## Table of minimum optical phonon frequency, bulk modulus, formation energy and longitudinal speed of sound, crystals that contain nitrogen

All values below are calculated results, not measurements: minimum optical phonon frequency, bulk modulus, formation energy and longitudinal speed of sound of 8 crystals that contain nitrogen, obtained with SevenNet-0+D3(BJ) using SevenNet 0.13.0.

| crystal | structure | min. optical phonon at Γ (cm⁻¹) | bulk modulus (GPa) | formation energy (eV/atom) | longitudinal speed of sound (km/s) |
|---|---|---|---|---|---|
| Hf4SN4O | Cm | 64 | 23.3 | -1.755 | 2.55 |
| Sn3N4 | P6_3/m | 56 | 110.0 | 0.144 | 5.07 |
| HfSiN2O | Cc | 101 | 130.0 | -1.932 | 5.89 |
| AlGaSbN3 | Cc | 104 | 127.1 | -0.478 | 6.08 |
| SrTaNO2 | P4mm | 88 | 166.3 | -2.476 | 6.12 |
| TiSiN2O | Cc | 136 | 86.0 | -1.772 | 7.00 |
| YScAlN3 | P3m1 | 151 | 219.3 | -1.654 | 8.37 |
| Sc4AlN5 | C2/m | 180 | 230.1 | -1.939 | 9.46 |

Of all entries, Sc4AlN5 has the highest bulk modulus, at 230.1 GPa. Hf4SN4O has the lowest, at 23.3 GPa. In most cases, the crystal with the higher bulk modulus also has the higher longitudinal speed of sound.

Compare HfSiN2O with TiSiN2O: bulk modulus 130.0 GPa against 86.0 GPa, so HfSiN2O has the higher bulk modulus. Its longitudinal speed of sound, 5.89 km/s, is still lower than the 7.00 km/s of TiSiN2O. For the 3 entries that contain aluminium, the average bulk modulus comes to 192.2 GPa, and for the remainder to 103.1 GPa.